### Results for crystals that contain nitrogen: density of states near the Fermi level and Debye temperature

The table below contains 14 crystals that contain nitrogen, together with their density of states near the Fermi level and Debye temperature as calculated in the unnamed code with r2SCAN.

```
crystal,structure,DOS within 0.2 eV of the Fermi level (states/eV per atom),elastic Debye temperature (K)
AlIn3Sb3N,P3m1,0.142,178.8
La3ScN,Pm-3m,1.029,257.2
Zr2RuN,P6_3/mmc,0.347,440.9
Li5MoAs2N,P4/mmm,0.348,498.6
Hf2TaC2N,P3m1,0.248,540.9
ZrHf2C2N,P-3m1,0.154,597.3
Zr3HfN4,P-6m2,0.268,616.3
Nb4CN3,P4/mmm,0.442,666.3
HfNb3N4,P-6m2,0.191,667.7
ZrTi2TaN4,P4mm,0.395,675.0
ZrHfTi2N4,I-4m2,0.389,688.8
TaNb3N4,P-6m2,0.170,698.8
Zr2NbCN2,P3m1,0.305,700.1
Zr2TiNbN4,P4/mmm,0.412,712.6
```

Among these crystals, the Debye temperature of Zr2TiNbN4 is the highest, at 712.6 K. That of AlIn3Sb3N is the lowest, at 178.8 K. There is no clear tendency linking the Debye temperature to the density of states near the Fermi level here. The mean Debye temperature is 689.1 K for the 5 crystals that contain niobium and 499.3 K for the others. Calculations of this kind do not show whether all of these crystals can be made, and some of them exist only on paper.